**Table of density of states near the Fermi level and work function for films that contain silicon**

Using GPAW 26.7.0, the density of states near the Fermi level and work function of 7 films that contain silicon were calculated with PBEsol. The results are tabulated below. Structural relaxation had been carried out separately, with PBE, prior to these calculations.

| crystal | crystal structure | film | DOS within 0.2 eV of the Fermi level (states/eV per atom) | work function (eV) |
|---|---|---|---|---|
| TiSi2(001) | Cmcm | 8.9 Å | 0.4 | 4.6 |
| PdSi(010) | Pnma | 5.2 Å | 0.4 | 4.6 |
| HfTiSi4(110) | F222 | 6.4 Å | 0.5 | 4.1 |
| CoAuSi2(100) | Pmn2_1 | 7.0 Å | 0.6 | 4.7 |
| CoNiSi2(010) | Pmn2_1 | 10.4 Å | 0.7 | 5.0 |
| WSiGe(010) | Pmmn | 8.1 Å | 0.7 | 4.5 |
| ZrHfSi2(010) | Pmc2_1 | 5.3 Å | 1.0 | 4.0 |

No clear relation between the work function and the density of states near the Fermi level is seen in this table.